### Data for crystals that contain oxygen: minimum direct gap, effective hole mass and effective electron mass

The table below lists the minimum direct gap, effective hole mass and effective electron mass of 9 crystals that contain oxygen, as calculated with mBJ in VASP 6.6.1. The crystal structures had been relaxed with HSE06 before these calculations.

| crystal | minimum direct gap (eV) | hole mass (mₑ) | electron mass (mₑ) |
|---|---|---|---|
| Mg5HgO6 (P-6m2) | 0.90 | 0.6 | 0.337 |
| CaGe2O5 (C2/c) | 4.78 | 3.3 | 0.431 |
| KTlO (C2/m) | 2.70 | 1.7 | 0.501 |
| GeO2 (P4_12_12) | 6.34 | 3.6 | 0.607 |
| Li8GeSnO8 (Amm2) | 5.28 | 2.0 | 0.776 |
| Ta2O5 (C2/m) | 4.72 | 1.7 | 0.899 |
| LuScNb2O8 (I-4m2) | 4.49 | 1.8 | 1.259 |
| ZrO2 (Pca2_1) | 4.98 | 2.1 | 1.422 |
| BaPb3O4 (I4mm) | 3.19 | 2.6 | 1.676 |

Crystals with a larger effective hole mass mostly have a larger minimum direct gap as well. This does not hold for CaGe2O5 and Li8GeSnO8. The effective hole mass of CaGe2O5 is larger (3.3 mₑ against 2.0 mₑ), but its minimum direct gap is smaller (4.78 eV against 5.28 eV).

A mean minimum direct gap of 5.47 eV is found for the 3 crystals that contain germanium, compared with 3.50 eV for the rest. The largest minimum direct gap in the table is found for GeO2 (6.34 eV), the smallest for Mg5HgO6 (0.90 eV).